# Results for films that contain aluminium: ionisation energy, mean nearest-neighbour distance and surface energy

This page collects calculated ionisation energy, mean nearest-neighbour distance and surface energy for 9 films that contain aluminium. The calculations used PBEsol as implemented in Quantum ESPRESSO.

| crystal | crystal structure | film | ionisation energy (eV) | mean nearest-neighbour distance (Å) | surface energy (J/m²) |
|---|---|---|---|---|---|
| AlGa2N3(010) | Imm2 | 14.2 Å | 5.94 | 1.8919 | 2.0 |
| Al5GaN6(10-10) | P31m | 9.4 Å | 5.90 | 1.8496 | 2.4 |
| InAlN2(11-20) | P3m1 | 6.6 Å | 5.51 | 1.9023 | 1.5 |
| ScZnAlO4(11-20) | R3m | 6.5 Å | 5.40 | 1.8753 | 0.4 |
| AlGaIn2N4(11-20) | R3m | 6.7 Å | 5.40 | 1.9430 | 1.5 |
| Al2PN(11-20) | P3m1 | 6.9 Å | 5.32 | 1.9637 | 0.5 |
| Al3In2As4P(010) | Imm2 | 6.2 Å | 5.08 | 2.4785 | 0.8 |
| Al2B2PN3(010) | Cm | 6.7 Å | 4.97 | 1.5992 | 1.0 |
| ScAlN2(10-10) | R-3m | 5.3 Å | 4.55 | 1.9014 | 2.7 |

The ionisation energy and the surface energy show no clear relation in this table. Averaged over the 3 crystals that contain gallium, the ionisation energy is 5.75 eV. For the rest it is 5.14 eV. At the two ends of the ionisation energy range are AlGa2N3(010), with 5.94 eV, and ScAlN2(10-10), with 4.55 eV.